Scope: 13 crystals of two elements. Quantities: volume per atom and maximum zone-centre phonon frequency without LO shift. Method: PET-MAD-S 1.6, run in UPET 0.3.1. The mean atomic mass is not a calculated result. It follows from the chemical formula.

| crystal | structure | volume per atom (Å³) | mean atomic mass (u) | max. phonon at Γ, no LO shift (cm⁻¹) |
|---|---|---|---|---|
| BaAl4 | I4/mmm | 23.61 | 49.1 | 311.39 |
| PtGe4 | Ccce | 17.83 | 97.1 | 212.20 |
| Al4Br7 | R-3m | 32.44 | 60.7 | 418.88 |
| AlCo | P2_13 | 11.78 | 43.0 | 422.09 |
| MoSb | WC type | 19.65 | 108.9 | 249.66 |
| AlAs | wurtzite | 22.95 | 51.0 | 367.36 |
| WMo2 | I4/mmm | 15.88 | 125.2 | 239.59 |
| Si3Sn | R3m | 23.55 | 50.7 | 471.48 |
| SiGe5 | Imm2 | 22.40 | 65.2 | 382.77 |
| Si3Ge | Pmc2_1 | 20.78 | 39.2 | 488.41 |
| SrN2 | I4/mmm | 15.23 | 38.5 | 1514.87 |
| PtSb2 | Pa-3 | 23.06 | 146.2 | 196.65 |
| Ag3Sn | Pmmn | 18.87 | 110.6 | 150.59 |

The mean atomic mass and the maximum zone-centre phonon frequency without LO shift tend to move in opposite directions. Where the mean atomic mass is higher, the maximum zone-centre phonon frequency without LO shift is mostly lower. Al4Br7 departs from the tendency relative to BaAl4: a higher mean atomic mass (60.7 u against 49.1 u) with a higher maximum zone-centre phonon frequency without LO shift (418.88 cm⁻¹ against 311.39 cm⁻¹). Of all entries, SrN2 has the highest maximum zone-centre phonon frequency without LO shift (1514.87 cm⁻¹). The lowest belongs to Ag3Sn (150.59 cm⁻¹). The mean atomic mass of Si3Ge, 39.2 u, is close to that of SrN2, 38.5 u. Their maximum zone-centre phonon frequencies without LO shift differ clearly: 488.41 cm⁻¹ against 1514.87 cm⁻¹.